# Crystals of space group R3: calculated volume per atom, maximum zone-centre phonon frequency without LO shift, minimum optical phonon frequency and density

The table below lists the volume per atom, maximum zone-centre phonon frequency without LO shift, minimum optical phonon frequency and density of 10 crystals of space group R3, all calculated with PET-OMat-S in UPET 0.3.1.

| crystal | volume per atom (Å³) | max. phonon at Γ, no LO shift (cm⁻¹) | min. optical phonon at Γ (cm⁻¹) | density (g/cm³) |
|---|---|---|---|---|
| HfCd2GeO6 | 11.841 | 739 | 61 | 8.02 |
| NiCu2WO6 | 10.764 | 735 | −84 | 7.18 |
| Sc2AlGaO6 | 10.649 | 657 | 186 | 4.41 |
| Ni3SeO6 | 10.054 | 626 | 162 | 5.80 |
| LaFeRu2O6 | 11.869 | 564 | 81 | 6.90 |
| TaWMoP3 | 15.011 | 393 | 146 | 10.21 |
| Al4Pt3Rh | 14.584 | 344 | 92 | 11.33 |
| AlGa5Sb3As3 | 26.975 | 334 | 46 | 4.95 |
| FeCu3Si4 | 12.436 | 329 | 87 | 5.99 |
| FeIr3Sn4 | 17.483 | 195 | 64 | 13.15 |

Crystals with a higher maximum zone-centre phonon frequency without LO shift mostly show a smaller volume per atom, even if a few do not follow this pattern. Compare HfCd2GeO6 with Ni3SeO6. Although HfCd2GeO6 has the higher maximum zone-centre phonon frequency without LO shift (739 cm⁻¹ versus 626 cm⁻¹), its volume per atom of 11.841 Å³ is larger than that of Ni3SeO6, which is 10.054 Å³. AlGa5Sb3As3 and FeCu3Si4 have almost equal maximum zone-centre phonon frequency without LO shift, 334 cm⁻¹ and 329 cm⁻¹, yet their volume per atom is quite different: 26.975 Å³ for the first and 12.436 Å³ for the second. Of the crystals in the table, AlGa5Sb3As3 has the largest volume per atom, at 26.975 Å³, and Ni3SeO6 the smallest, at 10.054 Å³. In phonon tables of this kind, a negative frequency should be read as an imaginary one, which tells us that the structure is not stable in this form. These results say nothing about whether the crystals can all be made. Some of them exist only on paper.